### Table of Young's modulus, elastic constant C12, linear thermal expansion coefficient at 300 K and heat capacity at 300 K, crystals that contain hafnium

For 13 crystals that contain hafnium, the Young's modulus, elastic constant C12, linear thermal expansion coefficient at 300 K and heat capacity at 300 K were calculated with PET-OMAD-S in UPET 0.3.1. The values are given below.

```
crystal                Young's modulus (GPa)  C12 (GPa)  linear thermal expansion at 300 K (×10⁻⁶/K)  isobaric heat capacity at 300 K (J/(K·mol of atoms))
HfCd (P4/nmm)                         112.02         35                                         16.6                                                  25.2
HfInAg2 (Heusler)                      69.25        109                                         15.3                                                  25.2
HfAlNi2 (Heusler)                     129.49        132                                         11.7                                                  23.9
Hf2Cu (I4/mmm)                        121.40         72                                         10.7                                                  24.7
HfPdPb (half-Heusler)                 119.17         86                                         10.5                                                  24.6
Ba2HfTiO6 (Fm-3m)                     256.75         96                                          9.4                                                  21.1
Ba2HfO4 (I4/mmm)                      152.72         56                                          9.4                                                  21.9
Hf2TiC3 (P-3m1)                       404.28        119                                          6.9                                                  18.7
HfS2 (Fd-3m)                           72.21         30                                          6.9                                                  22.8
HfPtRuSi2 (I-4m2)                     241.30        175                                          6.5                                                  22.1
Zr2HfCN2 (I4/mmm)                     366.29        191                                          5.9                                                  19.5
HfNb3B8 (P6/mmm)                      461.31         91                                          5.7                                                  16.7
HfTaC2 (R-3m)                         422.25        141                                          5.5                                                  18.7
```

The Young's modulus of HfNb3B8, 461.31 GPa, is the highest Young's modulus in the table. At the other end stands HfInAg2 with 69.25 GPa. Where the heat capacity at 300 K is higher, the Young's modulus is mostly lower. Hf2Cu and HfS2 run against this. Hf2Cu has the higher heat capacity at 300 K (24.7 J/(K·mol of atoms) against 22.8 J/(K·mol of atoms)), but its Young's modulus, 121.40 GPa, is higher than the 72.21 GPa of HfS2. Averaged over the 3 crystals that contain carbon, the Young's modulus is 397.61 GPa. Over the remaining crystals it is 173.56 GPa.